# Calculated bulk modulus, elastic constant C33, Young's modulus and elastic constant C13 of crystals that contain silver

The following table gives the calculated bulk modulus, elastic constant C33, Young's modulus and elastic constant C13 of 6 crystals that contain silver. The calculations were carried out with PBE+D3(BJ) in CP2K.

| crystal | structure | bulk modulus (GPa) | C33 (GPa) | Young's modulus (GPa) | C13 (GPa) |
|---|---|---|---|---|---|
| Ag2Bi3 | P-3m1 | 62.5 | 76 | 26.1 | 55.2 |
| Li3Ag | P6_3/mmc | 30.7 | 66 | 40.5 | 15.6 |
| Ag2Hg | P6/mmm | 90.0 | 178 | 43.4 | 49.9 |
| AgAsS2 | R-3m | 82.5 | 103 | 77.6 | 64.7 |
| CaAgAs | P6_3/mmc | 60.3 | 68 | 84.4 | 26.7 |
| SrAgAs | P6_3/mmc | 54.5 | 68 | 87.4 | 24.3 |

A tendency is seen for the bulk modulus to increase with the elastic constant C33: crystals with a higher elastic constant C33 mostly show a higher bulk modulus. Of all entries, the bulk modulus of Ag2Hg is the highest, with 90.0 GPa. The bulk modulus of Li3Ag is the lowest, with 30.7 GPa.